This table collects calculated values of band gaps for 6 crystals of space group P2_1/m. The calculations used AM05 as implemented in Quantum ESPRESSO. The crystal structures had been relaxed beforehand with a different method, r2SCAN. The mean atomic mass in the table comes from the chemical formula, not from the calculations. The band gaps from AM05 tend to be smaller than those found by measurement.

```
crystal   mean atomic mass (u)  band gap (eV)
Y2Si2O7                   31.5            5.4
SrSO3                     33.5            4.4
SnSO3                     39.8            2.8
La2Si2O7                  40.5            5.0
PbSO3                     57.5            3.2
AuSn                     157.8            0.0
```

Crystals with a higher mean atomic mass tend to have a smaller band gap. One exception is La2Si2O7. Its mean atomic mass of 40.5 u exceeds the 33.5 u of SrSO3, but its band gap (5.0 eV) is larger than that of SrSO3 (4.4 eV).